## Computed band gap, electron affinity and mean nearest-neighbour distance of films that contain arsenic

The following table gives the band gap, electron affinity and mean nearest-neighbour distance for 9 films that contain arsenic. These values come from PBE calculations carried out in VASP.

| crystal | crystal structure | film | band gap (eV) | electron affinity (eV) | mean nearest-neighbour distance (Å) |
|---|---|---|---|---|---|
| Al3SbAsP(010) | Imm2 | 8.2 Å | 0.7 | 4.2 | 2.454 |
| Al2GaAs3(100) | – | 10 Å, As at the surface | 0.8 | 4.4 | 2.467 |
| Al2AsP(11-20) | P3m1 | 7.9 Å | 1.8 | 3.8 | 2.371 |
| In3SbAsP(010) | Imm2 | 6.6 Å | 0.3 | 4.4 | 2.667 |
| AlBAs2(110) | C2/m | 3.5 Å | 0.3 | 4.6 | 2.015 |
| AlGa2As3(010) | Imm2 | 6.1 Å | 0.4 | 4.9 | 2.474 |
| Al3GaSb3As(11-20) | R3m | 4.3 Å | 1.5 | 3.7 | 2.563 |
| B2AsN(010) | Cm | 4.2 Å | 0.5 | 4.2 | 1.586 |
| CdSiAs2(11-20) | – | 8 Å, As at the surface | 0.4 | 4.5 | 2.409 |

For the 6 crystals that contain aluminium, the mean band gap is 0.9 eV. The remaining crystals average 0.4 eV. Where the electron affinity is larger, the band gap is usually smaller. Compared with B2AsN(010), Al2GaAs3(100) has a larger electron affinity (4.4 eV against 4.2 eV) but a larger band gap (0.8 eV against 0.5 eV), contrary to the trend. The comparison of AlGa2As3(010) with In3SbAsP(010) gives another counterexample. Of the two, AlGa2As3(010) has the larger electron affinity, 4.9 eV against 4.4 eV. Its band gap, however, is larger than that of In3SbAsP(010), 0.4 eV against 0.3 eV.